## Calculated distance to the site's neighbours and change in volume per atom for point defects in crystals that contain oxygen

I ran SevenNet-l3i5 calculations in SevenNet for 10 point defects in crystals that contain oxygen, and the table collects the resulting distance to the site's neighbours and change in volume per atom.

| crystal | crystal structure | defect | mean distance to neighbours (Å) | change in volume (%) |
|---|---|---|---|---|
| SiO2 | C2 | Ga-doped, cell of 24 atoms | 1.84 | 3.122 |
| Ta2O5 | C2/c | 5% N | 1.91 | 0.921 |
| MgZn3O4 | Pm | 12.5% N | 2.00 | 0.195 |
| ZnGeO3 | R-3 | 12.5% Ga | 2.01 | 0.838 |
| SrCaCu2O4 | I4/mmm | 12.5% Au | 2.05 | 2.143 |
| ScVO4 | I4_1/a | 25% Pb | 2.09 | 3.724 |
| Sr2ZrRuO6 | I4/m | 8.33% F | 2.19 | 1.165 |
| ReWO6 | P4/mmm | Cl-doped, cell of 32 atoms | 2.34 | 0.364 |
| BaWO4 | I4_1/a | Pb-doped, cell of 24 atoms | 2.73 | -2.744 |
| K2TaNbO6 | Pm | 16.7% P | 2.75 | 31.404 |

Of all the crystals in the table, K2TaNbO6 with 16.7% P has the largest distance to the site's neighbours, 2.75 Å. The smallest distance to the site's neighbours, 1.84 Å, belongs to Ga-doped SiO2. I looked for a link between the change in volume per atom and the distance to the site's neighbours in these crystals and did not find a clear one.